This table reports the Fermi velocities of 11 crystals that contain silicon, calculated with PBE using VASP 6.6.1. Prior to computing the properties, each structure was relaxed with PBEsol. The column of mean atomic masses is derived from the formulas rather than computed.

```
crystal,structure,mean atomic mass (u),mean Fermi velocity (×10⁵ m/s)
CoNiSi2,P4/mmm,43.45,4.1
Fe3Si,Fm-3m,48.91,2.4
YSi2,P6/mmm,48.36,6.6
TaSiSnC,Pmm2,84.94,3.8
NbSi2B,R3m,39.97,5.4
ZnSiP2,P3m1,38.85,3.7
HgSiBi2,P3m1,161.66,4.5
NiIrSi2,Pmm2,76.77,5.4
Ti2SiGe,P-6m2,49.11,3.1
WSiC2,P3m1,58.99,4.6
MgCdSi,I-4m2,54.93,7.0
```

Here the mean atomic mass and the Fermi velocity appear to be largely unrelated. Close agreement in mean atomic mass between YSi2 (48.36 u) and Ti2SiGe (49.11 u) is not matched by their Fermi velocity, which is 6.6 ×10⁵ m/s and 3.1 ×10⁵ m/s. Among these crystals, MgCdSi has the highest Fermi velocity, 7.0 ×10⁵ m/s, and Fe3Si the lowest Fermi velocity, 2.4 ×10⁵ m/s.